Crystals that contain indium: Drude plasma energy and Debye temperature

Below are Drude plasma energy and Debye temperature for 7 crystals that contain indium, as obtained from calculations with PBEsol in VASP 6.6.1.

```
crystal     structure  Drude plasma energy (eV)  elastic Debye temperature (K)
Ta3In          P4/mmm                     3.767                            293
InNi2Cu        P4/mmm                     4.475                            386
InPt3      Cu3Au type                     4.943                            272
In2AsP           R-3m                     6.708                            267
In2Au    antifluorite                     7.390                            174
In4Pt           Im-3m                     7.581                            218
InCuAu2        P4/mmm                     8.409                            179
```

The Debye temperature ranges from 174 K for In2Au to 386 K for InNi2Cu. Drude plasma energy and Debye temperature tend to move in opposite directions here. Crystals with a higher Drude plasma energy mostly show a lower Debye temperature. InNi2Cu and Ta3In do not follow this tendency. InNi2Cu has the higher Drude plasma energy (4.475 eV against 3.767 eV), but its Debye temperature is higher (386 K against 293 K).